The data cover 9 crystals with the cubic Laves structure. Their bulk modulus and volume per atom were computed in VASP 6.6.1 at the PBEsol level. Unlike the other columns, the mean atomic mass is fixed by the formula.

```
crystal  mean atomic mass (u)  bulk modulus (GPa)  volume per atom (Å³)
KAs2                    62.98                  48                23.288
NaSb2                   88.84                  42                29.441
KSb2                    94.21                  37                31.440
RbSb2                  109.66                  36                32.397
HfMo2                  123.46                 214                17.507
CsSb2                  125.48                  34                33.629
ScPt2                  145.04                 202                17.059
NbW2                   153.53                 262                17.157
YPt2                   159.69                 185                18.223
```

In most cases, the crystal with the higher bulk modulus has the smaller volume per atom. Some pairs break this pattern. Against the trend, the volume per atom of HfMo2 is larger than that of ScPt2, at 17.507 Å³ against 17.059 Å³. This holds although the bulk modulus of HfMo2 is higher, at 214 GPa against 202 GPa. The volume per atom ranges from 17.059 Å³ for ScPt2 to 33.629 Å³ for CsSb2. The 4 crystals that contain antimony have a mean volume per atom of 31.727 Å³. The other crystals have a mean of 18.647 Å³. Consider the series NaSb2 29.441 Å³, KSb2 31.440 Å³, RbSb2 32.397 Å³, CsSb2 33.629 Å³. One element moves down its group, and the volume per atom rises at every step.